Here I collect 9 crystals that contain phosphorus together with their effective electron mass and effective hole mass. All values come from my own r2SCAN calculations in the unnamed code.

| crystal | structure | electron mass (mₑ) | hole mass (mₑ) |
|---|---|---|---|
| Cu3P | ReO3 type | 0.27 | 0.75 |
| Ga3CuP2S2 | P-4m2 | 0.17 | 0.43 |
| Al2GaIn2P5 | R3m | 0.16 | 0.29 |
| AlGa10InAs2P10 | P1 | 0.26 | 0.23 |
| Ga3InSbP3 | R3m | 0.10 | 0.21 |
| Ga5InAs3P3 | P31m | 0.13 | 0.19 |
| GaIn4AsP4 | R3m | 0.08 | 0.17 |
| In5As2P3 | Imm2 | 0.04 | 0.11 |
| In3As2P | Cmc2_1 | 0.03 | 0.10 |

At one end of the range in effective electron mass stands Cu3P with 0.27 mₑ, at the other In3As2P with 0.03 mₑ. Broadly, I see effective hole mass and effective electron mass rising and falling together here, in the sense that a larger effective hole mass tends to come with a larger effective electron mass. Not every pair fits. For Ga3CuP2S2 and AlGa10InAs2P10 the effective hole mass is 0.43 mₑ and 0.23 mₑ, the effective electron mass 0.17 mₑ and 0.26 mₑ, so Ga3CuP2S2 has the smaller effective electron mass in spite of its larger effective hole mass. Whether all of these crystals can actually be made is not something these calculations reveal, and some are known only on paper.